### Gap between filled and empty levels and maximum atomic spin moment across point defects in crystals that contain tin

We calculated the gap between filled and empty levels and maximum atomic spin moment of 10 point defects in crystals that contain tin with HSE06@PBE, using GPAW 26.7.0, and collect the values below. Before these calculations, all structures were relaxed with a different method, PBEsol.

```
crystal     crystal structure                               defect  gap between filled and empty levels (eV)  max. spin moment of an atom (μB)
Sn3N4                  P6_3/m            C-doped, cell of 28 atoms                                       1.4                             0.244
Ga4SiSnO10               Amm2                                 5% N                                       2.2                             0.271
HfSiSn2O8                Cmmm            P-doped, cell of 24 atoms                                       1.9                             0.316
Rb2SnCl6                Fm-3m  Cl-on-Sn antisite, cell of 36 atoms                                       1.4                             0.183
Cs2SnCl6                Fm-3m         Cl vacancy, cell of 35 atoms                                       0.9                             0.203
SnSiO4                    I-4                              12.5% F                                       1.4                             0.271
ZnSnO3                   C2/m                              8.33% N                                       2.3                             0.284
SnSe2O6                P2_1/c                              8.33% N                                       2.6                             0.297
SiGeSn2O8                  C2           Sb-doped, cell of 24 atoms                                       1.3                             0.191
SiGe2Sn3N8                 Pm                              6.25% C                                       1.6                             0.224
```

Crystals with a larger gap between filled and empty levels mostly have a larger maximum atomic spin moment as well. The Cl-on-Sn antisite in Rb2SnCl6 and the Cl vacancy in Cs2SnCl6 go against this tendency. The Cl-on-Sn antisite in Rb2SnCl6 has the larger gap between filled and empty levels (1.4 eV against 0.9 eV), yet its maximum atomic spin moment, 0.183 μB, is smaller than that of the Cl vacancy in Cs2SnCl6, 0.203 μB. The comparison of ZnSnO3 with 8.33% N with P-doped HfSiSn2O8 gives one more exception. With 2.3 eV, the gap between filled and empty levels of ZnSnO3 with 8.33% N is larger than the 1.9 eV of P-doped HfSiSn2O8, but the maximum atomic spin moment of ZnSnO3 with 8.33% N is smaller, 0.284 μB against 0.316 μB. No crystal in the table exceeds the maximum atomic spin moment of P-doped HfSiSn2O8, and none falls below that of the Cl-on-Sn antisite in Rb2SnCl6.